In the following table I have gathered the ionisation energy and minimum direct gap of 12 films with (100) faces, which were obtained from LAK calculations carried out in VASP 6.6.1. All calculations were done on structures that had previously been relaxed with PBEsol.

```
crystal          crystal structure    film  ionisation energy (eV)  minimum direct gap (eV)
GaInS2(100)                 Pmn2_1   5.7 Å                     5.9                    1.131
LaCuSeO(100)                P4/nmm   6.0 Å                     3.3                    1.161
In3Sb2As(100)                I-4m2   4.5 Å                     4.9                    1.169
Al3BiAs2(100)                I-4m2   8.3 Å                     4.7                    1.325
Al6SbAs2P3(100)                 C2  12.0 Å                     5.6                    1.397
Al5Sb3As2(100)               I-4m2   4.2 Å                     5.2                    1.691
AlB2N3(100)                  I-4m2   8.1 Å                     5.6                    1.809
Zn5TeSeS3(100)                Imm2   5.9 Å                     5.2                    1.981
GeO2(100)                   rutile  11.1 Å                     8.9                    2.985
NaNO2(100)                    Imm2   3.5 Å                     6.1                    3.483
HfO2(100)                 P4_2/nmc   7.1 Å                     6.1                    4.384
SiGeO4(100)                   P2_1   4.4 Å                     8.8                    5.166
```

The two ends of the range of minimum direct gap are SiGeO4(100), with the largest minimum direct gap of 5.166 eV, and GaInS2(100), with the smallest minimum direct gap of 1.131 eV. In most cases, the crystals with a higher ionisation energy are also the ones whose minimum direct gap is larger, so the two properties tend to rise together. When GaInS2(100) and Al5Sb3As2(100) are compared, the tendency is reversed: GaInS2(100) has the higher ionisation energy, 5.9 eV against 5.2 eV, yet its minimum direct gap is smaller, 1.131 eV against 1.691 eV. Likewise, when Al6SbAs2P3(100) is compared with Zn5TeSeS3(100), the ionisation energy is higher for Al6SbAs2P3(100) (5.6 eV rather than 5.2 eV), and yet its minimum direct gap is smaller (1.397 eV rather than 1.981 eV). Taking only the 5 crystals that contain oxygen, the mean minimum direct gap is 3.436 eV, while for the remaining crystals it is 1.500 eV. GeO2(100) and SiGeO4(100) have nearly the same ionisation energy (8.9 eV and 8.8 eV), but their minimum direct gap differs clearly, being 2.985 eV for GeO2(100) and 5.166 eV for SiGeO4(100).